Maximum atomic spin moment and maximum gap near the Fermi level across point defects in crystals that contain zirconium

The table below lists 8 point defects in crystals that contain zirconium with their maximum atomic spin moment and maximum gap near the Fermi level, all calculated with HSEsol in the unnamed plane-wave code. Before these calculations, the structures had been relaxed with PBEsol.

```
crystal,crystal structure,defect,max. spin moment of an atom (μB),max. gap near the Fermi level (eV)
ZrHf2TiO8,P-42m,"La-doped, cell of 48 atoms",0.07,4.77
ZrTiO4,Pmc2_1,"Cl-doped, cell of 24 atoms",0.26,3.07
Zr3HfO8,I-42m,"Nb-doped, cell of 24 atoms",0.47,3.25
ZrHfTiGeO8,I-4,"Nb-doped, cell of 48 atoms",0.55,2.88
Sr2ZrHfO6,I4/m,"N-doped, cell of 40 atoms",0.64,3.85
SrSc2ZrO6,Pmc2_1,"Sc vacancy, cell of 39 atoms",0.72,3.11
ZrTiPb2O6,Pmm2,"Ti-on-Pb antisite, cell of 30 atoms",0.75,1.61
Zr2AuIrSn2,R3m,"Fe-doped, cell of 24 atoms",2.07,0.48
```

The maximum atomic spin moment ranges from 0.07 μB for La-doped ZrHf2TiO8 up to 2.07 μB for Fe-doped Zr2AuIrSn2. The maximum atomic spin moment and the maximum gap near the Fermi level tend to move in opposite directions in this table. N-doped Sr2ZrHfO6 has a larger maximum atomic spin moment than Cl-doped ZrTiO4 (0.64 μB vs. 0.26 μB), yet the maximum gap near the Fermi level of N-doped Sr2ZrHfO6 is larger: 3.85 eV vs. 3.07 eV. Of these crystals, 4 contain titanium. Their mean maximum atomic spin moment is 0.41 μB, while the others have a mean of 0.97 μB.